This table holds ionisation energy, electron affinity and band gap of 9 films that contain oxygen, all worked out by calculation in GPAW with HSE06@PBE. The structures had been relaxed beforehand with PBEsol.

| crystal | crystal structure | film | ionisation energy (eV) | electron affinity (eV) | band gap (eV) |
|---|---|---|---|---|---|
| RbNaLi2O2(100) | Pmn2_1 | 3.4 Å | 4.07 | 1.22 | 2.85 |
| ZrHfO4(001) | P2_1 | 10.5 Å | 4.99 | 1.30 | 3.68 |
| RbAuO(110) | I4/mmm | 7.0 Å | 4.36 | 1.46 | 2.90 |
| MgSnO2(010) | P2_1/m | 3.6 Å | 5.51 | 2.68 | 2.82 |
| HfSiO4(100) | P4/nbm | 10.1 Å | 8.81 | 2.86 | 5.95 |
| CaSeO4(001) | I4_1/a | 5.8 Å | 8.92 | 3.26 | 5.66 |
| HfGeO4(100) | I-4m2 | 5.7 Å | 7.69 | 3.43 | 4.26 |
| SiGeO4(010) | Pc | 14.1 Å | 9.40 | 4.50 | 4.90 |
| Sr2InPO6(110) | Fm-3m | 8.2 Å | 6.41 | 4.68 | 1.73 |

The ionisation energy ranges from 4.07 eV for RbNaLi2O2(100) to 9.40 eV for SiGeO4(010). As a rule, though with exceptions, a crystal with a higher ionisation energy here also has a larger electron affinity. CaSeO4(001) and Sr2InPO6(110) are an exception. The ionisation energy of CaSeO4(001), 8.92 eV, exceeds that of Sr2InPO6(110), 6.41 eV, yet the electron affinity of CaSeO4(001) is smaller: 3.26 eV against 4.68 eV.